This table holds calculated values of the density, lattice parameter a and minimum optical phonon frequency for 9 crystals of space group P6_3/mmc. The calculations were done in Quantum ESPRESSO at the rev-vdW-DF2 level. The mean atomic mass is not a calculated result. It follows directly from the chemical formula.

```
crystal  density (g/cm³)  a (Å)  mean atomic mass (u)  min. optical phonon at Γ (cm⁻¹)
SiC                 2.29  3.101                    20                             33.6
WS2                 7.63  3.171                    83                             26.1
GeC                 4.35  3.226                    42                             25.9
CrSe2               6.16  3.196                    70                             25.1
WTe2                9.48  3.542                   146                             22.6
WSe2                9.17  3.302                   114                             22.2
HfS2                6.04  3.524                    81                             19.4
InSe                5.35  4.051                    97                             16.6
SnC                 5.23  3.593                    65                            -46.7
```

Crystals with a larger lattice parameter a mostly have a lower minimum optical phonon frequency, although this is a tendency rather than a strict rule. Compare GeC with CrSe2. Although the lattice parameter a of GeC (3.226 Å) is larger than that of CrSe2 (3.196 Å), the minimum optical phonon frequency of GeC (25.9 cm⁻¹) is higher than that of CrSe2 (25.1 cm⁻¹). SiC has the highest minimum optical phonon frequency of the table, 33.6 cm⁻¹. At the other end is SnC, with -46.7 cm⁻¹. Consider SiC 33.6 cm⁻¹, GeC 25.9 cm⁻¹, SnC -46.7 cm⁻¹. Here a single element is replaced by the one below it in the same group, and each time the minimum optical phonon frequency decreases.

A negative frequency in the table above marks an imaginary phonon mode. Whenever such a mode appears, we conclude that the structure is not stable in the form that was computed.